Values of mean nearest-neighbour distance and maximum atomic spin moment for 6 films with (111) faces are given below. They were computed with VASP using LDA.

| crystal | crystal structure | film | mean nearest-neighbour distance (Å) | max. spin moment of an atom (μB) |
|---|---|---|---|---|
| Fe2Au3(111) | – | 12 Å, Fe at the surface | 2.6653 | 2.85 |
| FeNi3(111) | Cu3Au type | 4.0 Å | 2.3578 | 2.71 |
| Fe(111) | bcc | 12.7 Å | 2.3074 | 2.37 |
| Ni5Pd2(111) | – | 14 Å, Pd at the surface | 2.4151 | 0.67 |
| Ni(111) | fcc | 4.0 Å | 2.3817 | 0.63 |
| Ni5Ru2(111) | – | 14 Å, Ru at the surface | 2.4224 | 0.52 |

Across the listed crystals, maximum atomic spin moment and mean nearest-neighbour distance vary without a clear connection. Mean maximum atomic spin moment: 2.64 μB for the 3 crystals that contain iron, 0.61 μB for the rest.